Results for Fermi velocity and maximum atomic spin moment of crystals that contain bismuth

For 11 crystals that contain bismuth, the Fermi velocity and maximum atomic spin moment were calculated with PBE in GPAW, and the results are collected in the following table.

| crystal | structure | mean Fermi velocity (×10⁵ m/s) | max. spin moment of an atom (μB) |
|---|---|---|---|
| LiCeBi | half-Heusler | 0.9 | 1.0 |
| VMnBi2 | P-3m1 | 2.7 | 3.4 |
| MnCrBi2 | P-3m1 | 5.1 | 3.6 |
| Fe2BiP | P-6m2 | 2.0 | 1.1 |
| NbMnBi2 | P-3m1 | 2.8 | 3.5 |
| MnBi | NiAs type | 5.4 | 3.4 |
| CeCuBi | half-Heusler | 0.9 | 0.7 |
| FeRhBiAs | P3m1 | 2.9 | 1.9 |
| Cr2BiP | P-6m2 | 3.6 | 2.7 |
| CePtBi | half-Heusler | 0.5 | 0.8 |
| MnRhBiAs | P3m1 | 4.3 | 3.6 |

The Fermi velocity and the maximum atomic spin moment are broadly related in the same sense, a higher Fermi velocity usually going with a larger maximum atomic spin moment. Comparison of MnBi with MnRhBiAs shows a departure from this pattern. The Fermi velocity of MnBi is higher (5.4 ×10⁵ m/s compared with 4.3 ×10⁵ m/s), whereas its maximum atomic spin moment is smaller (3.4 μB compared with 3.6 μB). The 5 crystals that contain manganese have a mean maximum atomic spin moment of 3.5 μB, while the mean for the remaining crystals is 1.4 μB.